We calculated the band gaps of 10 crystals with the rock-salt structure with G0W0@PBE in ABINIT. The table gives the values. The geometries came from an earlier relaxation with PBE. The mean atomic mass was taken from the chemical formula and was not calculated.

\begin{tabular}{lrr}
\hline
crystal & band gap (eV) & mean atomic mass (u) \\
\hline
CaS & 4.3 & 36.07 \\
KBr & 6.8 & 59.50 \\
BaS & 3.6 & 84.70 \\
BaSe & 3.1 & 108.15 \\
NaBr & 6.4 & 51.45 \\
CuCl & 1.0 & 49.50 \\
AgBr & 1.8 & 93.89 \\
SrTe & 2.9 & 107.61 \\
RbCl & 7.7 & 60.46 \\
CdS & 1.2 & 72.23 \\
\hline
\end{tabular}

Of the crystals in the table, RbCl had the largest band gap, at 7.7 eV, and CuCl the smallest band gap, at 1.0 eV. The band gap did not follow the mean atomic mass in any clear way across these crystals.